### Computed distance to the site's neighbours and change in volume per atom for point defects in crystals that contain niobium

With CHGNet 0.3.0 in the chgnet package, the distance to the site's neighbours and change in volume per atom were calculated for 7 point defects in crystals that contain niobium, and the table collects the results.

<table>
<tr><th>crystal</th><th>crystal structure</th><th>defect</th><th>mean distance to neighbours (Å)</th><th>change in volume (%)</th></tr>
<tr><td>KNbO3</td><td>Amm2</td><td>16.7% S</td><td>2.4928</td><td>13.396</td></tr>
<tr><td>Ti2Ta2NbC5</td><td>R3m</td><td>20% P</td><td>2.6843</td><td>8.884</td></tr>
<tr><td>TaNb3Al4O16</td><td>Immm</td><td>Sc-doped, cell of 24 atoms</td><td>2.1020</td><td>3.833</td></tr>
<tr><td>LiNbO2</td><td>P6_3/mmc</td><td>25% Na</td><td>2.3702</td><td>3.374</td></tr>
<tr><td>TaNbO5</td><td>Pmn2_1</td><td>10% N</td><td>2.0076</td><td>1.383</td></tr>
<tr><td>NbGeC2</td><td>P3m1</td><td>8.33% Ta</td><td>2.0930</td><td>−0.048</td></tr>
<tr><td>TaNbRu2</td><td>P4/mmm</td><td>25% W, −0.8% biaxial strain in the (001) plane</td><td>2.7165</td><td>−0.556</td></tr>
</table>

The distance to the site's neighbours does not follow the change in volume per atom in any clear way here. Averaged over the 4 crystals that contain oxygen, the distance to the site's neighbours is 2.2431 Å, against 2.4979 Å for the rest.